**A table of maximum zone-centre phonon frequency without LO shift and density for crystals of the CsCl type**

Below you will find 12 crystals of the CsCl type. Their maximum zone-centre phonon frequency without LO shift and density were calculated with PW91, and VASP was the program used.

| crystal | max. phonon at Γ, no LO shift (cm⁻¹) | density (g/cm³) |
|---|---|---|
| CoPt | 191.13 | 15.4 |
| TaRu | 130.78 | 14.6 |
| HfRu | 160.03 | 13.6 |
| TaNb | 185.70 | 12.4 |
| MgAu | 186.84 | 10.2 |
| RuSi | 210.05 | 8.4 |
| AlRu | 304.53 | 7.8 |
| TiCo | 222.60 | 6.7 |
| TiNi | 197.87 | 6.5 |
| TiZn | 217.17 | 6.0 |
| MgAg | 193.24 | 5.9 |
| CeMg | 215.02 | 4.9 |

As a general pattern, the density tends to be lower where the maximum zone-centre phonon frequency without LO shift is higher. Some crystals may not follow it. Looking closely, AlRu and MgAg do not fit the pattern. The maximum zone-centre phonon frequency without LO shift is 304.53 cm⁻¹ for AlRu and 193.24 cm⁻¹ for MgAg, while the density is 7.8 g/cm³ for AlRu and 5.9 g/cm³ for MgAg, so the density of AlRu is higher. For a further exception, take CoPt and HfRu. You would expect CoPt, with the higher maximum zone-centre phonon frequency without LO shift of 191.13 cm⁻¹ against 160.03 cm⁻¹, to follow the trend. Its density, however, is higher: 15.4 g/cm³ for CoPt compared with 13.6 g/cm³ for HfRu.